Below are 15 crystals that contain gallium with their elastic constant C44, longitudinal speed of sound, elastic constant C33 and mean nearest-neighbour distance, all calculated with PBEsol using Quantum ESPRESSO.

| crystal | C44 (GPa) | longitudinal speed of sound (km/s) | C33 (GPa) | mean nearest-neighbour distance (Å) |
|---|---|---|---|---|
| Ga2InCuO4 (P-6m2) | 37 | 5.9 | 415.93 | 1.970 |
| Ga2InN3 (I-4m2) | 113 | 6.5 | 234.99 | 1.991 |
| AlGa2PN2 (I-4m2) | 97 | 7.3 | 176.83 | 2.017 |
| GaB2P3 (I-4m2) | 113 | 8.6 | 261.65 | 2.051 |
| LiGaPb2O6 (P-31m) | 55 | 5.1 | 202.31 | 2.056 |
| CaGaSiH (P3m1) | 41 | 5.8 | 69.56 | 2.066 |
| AlGa2AsP2 (P3m1) | 42 | 6.0 | 162.04 | 2.373 |
| GaInAsP (R3m) | 32 | 4.8 | 134.37 | 2.426 |
| GaAlAs2 (P3m1) | 32 | 5.3 | 151.56 | 2.453 |
| AlGaBiP (P3m1) | 22 | 4.1 | 113.55 | 2.463 |
| Al2GaSbAs2 (I-4m2) | 45 | 5.0 | 98.13 | 2.503 |
| GaSb (wurtzite) | 25 | 4.0 | 109.88 | 2.643 |
| Sc3Al3Ga2Ir (P-62m) | 95 | 6.0 | 201.04 | 2.646 |
| Al2GaSb3 (P3m1) | 26 | 4.5 | 105.68 | 2.654 |
| AlGaBi2 (I-42d) | 28 | 3.3 | 62.09 | 2.744 |

The highest longitudinal speed of sound belongs to GaB2P3, at 8.6 km/s, and the lowest longitudinal speed of sound to AlGaBi2, at 3.3 km/s. Crystals with a higher elastic constant C44 mostly have a higher longitudinal speed of sound. LiGaPb2O6 and Ga2InCuO4 go against it. Although the elastic constant C44 of LiGaPb2O6 (55 GPa) is higher than that of Ga2InCuO4 (37 GPa), its longitudinal speed of sound (5.1 km/s) is lower than the 5.9 km/s of Ga2InCuO4. For the 3 crystals that contain antimony, the mean longitudinal speed of sound is 4.5 km/s. For the rest it is 5.7 km/s.